Point defects in crystals that contain silicon compared by substitution energy and change in volume per atom

Here 13 point defects in crystals that contain silicon appear with their substitution energy and change in volume per atom, each computed with PBE using GPAW.

<table>
<tr><th>crystal</th><th>crystal structure</th><th>defect</th><th>substitution energy (eV)</th><th>change in volume (%)</th></tr>
<tr><td>Co4SiGe3</td><td>R3</td><td>Bi-doped, cell of 32 atoms</td><td>3.11</td><td>4.11</td></tr>
<tr><td>Si3Ge3C2</td><td>R3m</td><td>Sb-doped, cell of 32 atoms</td><td>0.98</td><td>3.59</td></tr>
<tr><td>Si2GeC</td><td>P3m1</td><td>P-doped, cell of 36 atoms</td><td>−1.16</td><td>3.51</td></tr>
<tr><td>Si4GeC3</td><td>P-43m</td><td>Sn-doped, cell of 32 atoms</td><td>1.48</td><td>2.49</td></tr>
<tr><td>Si2Ge3Sn</td><td>I-4m2</td><td>Bi-doped, cell of 30 atoms</td><td>0.90</td><td>1.68</td></tr>
<tr><td>Si5Ge7</td><td>P3m1</td><td>As-doped, cell of 36 atoms</td><td>0.49</td><td>1.37</td></tr>
<tr><td>Si3Ge</td><td>R3m</td><td>In-doped, +1.5% biaxial strain in the (0001) plane, cell of 28 atoms</td><td>1.06</td><td>1.33</td></tr>
<tr><td>NiRuSi4</td><td>P4/mmm</td><td>Ir-doped, cell of 24 atoms</td><td>−0.64</td><td>0.45</td></tr>
<tr><td>CoSi2</td><td>fluorite</td><td>Ni-doped, cell of 24 atoms</td><td>0.02</td><td>0.28</td></tr>
<tr><td>SiGe</td><td>Pmma</td><td>As-doped, cell of 32 atoms</td><td>0.45</td><td>0.12</td></tr>
<tr><td>CaAl2Si2</td><td>P-3m1</td><td>Fe-doped, cell of 30 atoms</td><td>0.79</td><td>−1.00</td></tr>
<tr><td>TaSiC2</td><td>P6_3mc</td><td>B-doped, cell of 32 atoms</td><td>1.68</td><td>−1.96</td></tr>
<tr><td>Si</td><td>C2/m</td><td>B-doped, cell of 32 atoms</td><td>1.12</td><td>−3.21</td></tr>
</table>

B-doped Si shows the smallest change in volume per atom, −3.21 %, and Bi-doped Co4SiGe3 the largest, 4.11 %. Sorting by the change in volume per atom leaves the substitution energy without any clear pattern. We treat the defects as neutral and take the pure elements as the source and sink of exchanged atoms.